## Crystals that contain selenium, calculated degree of spin polarisation near the Fermi level and maximum atomic spin moment

For 14 crystals that contain selenium, SIESTA calculations at the LDA level give the degree of spin polarisation near the Fermi level and maximum atomic spin moment shown below. Before these calculations, each structure was relaxed with PBE+D3(BJ). The mean atomic mass is derived from the formula alone.

| crystal | structure | degree of spin polarisation (%) | max. spin moment of an atom (μB) | mean atomic mass (u) |
|---|---|---|---|---|
| ReMoSe2S2 | P-6m2 | 3.4 | 0.233 | 84.0 |
| Ti2VSe4S2 | P3m1 | 8.7 | 0.819 | 58.5 |
| VReSe2S2 | P-6m2 | 9.7 | 0.301 | 76.5 |
| ReMo2SeS5 | P3m1 | 10.3 | 0.317 | 68.6 |
| VInSe4 | P2/m | 18.3 | 0.356 | 80.3 |
| TaVSe2S2 | P3m1 | 19.8 | 0.737 | 75.7 |
| VSnSe2S2 | Pm | 28.9 | 0.629 | 65.3 |
| VWTe2Se2 | P3m1 | 31.2 | 0.830 | 108.0 |
| ZrHfVSe6 | P3m1 | 39.5 | 1.906 | 88.3 |
| VBiSe4 | P2/m | 40.6 | 0.438 | 96.0 |
| VSnSe2S2 | P-6m2 | 47.4 | 0.716 | 65.3 |
| ZrVSe3S | P3m1 | 54.7 | 1.127 | 68.5 |
| VSnSe4 | P3m1 | 70.8 | 1.387 | 80.9 |
| VPtSe4 | P-3m1 | 78.6 | 1.469 | 93.7 |

A higher degree of spin polarisation near the Fermi level tends to go with a larger maximum atomic spin moment. Against this tendency, the degree of spin polarisation near the Fermi level of VBiSe4 exceeds that of Ti2VSe4S2 (40.6 % against 8.7 %), while its maximum atomic spin moment is smaller: 0.438 μB against 0.819 μB. Mean maximum atomic spin moment: 0.284 μB for the 3 crystals that contain rhenium, 0.947 μB for the rest.